The following table gathers calculated lattice parameter a and density for 17 crystals of the WC type. The calculations were performed in UPET 0.3.1 at the PET-MAD-S 1.6 level. The mean atomic mass requires no calculation, being determined by the composition.

```
crystal   a (Å)  mean atomic mass (u)  density (g/cm³)
LiAl     2.8441                    17            1.748
TiO      2.8015                    32            5.549
MgZr     3.0803                    58            4.270
TiSe     3.4153                    63            6.137
MoP      3.2278                    63            7.308
InN      3.2096                    64            8.178
TiNb     2.9414                    70            6.448
CuRu     2.6109                    82           10.676
NbAs     3.3919                    84            7.966
RuMo     2.8036                    99           11.194
RhRu     2.6936                   102           12.464
HfS      3.3872                   105           10.242
MoSb     3.5276                   109            9.198
CdAg     3.0309                   110            9.685
TaAs     3.3910                   128           12.246
PtRu     2.7419                   148           17.109
HgPb     3.5170                   204           12.007
```

The lattice parameter a ranges from 2.6109 Å for CuRu to 3.5276 Å for MoSb. Knowing the lattice parameter a of a crystal in this set would tell one little about its mean atomic mass. Consider MoSb and HgPb. Their lattice parameters a are nearly equal, 3.5276 Å against 3.5170 Å, whereas their mean atomic masses, 109 u against 204 u, are not. Those crystals that contain ruthenium, 4 in number, average 2.7125 Å in lattice parameter a, whereas the rest average 3.2127 Å.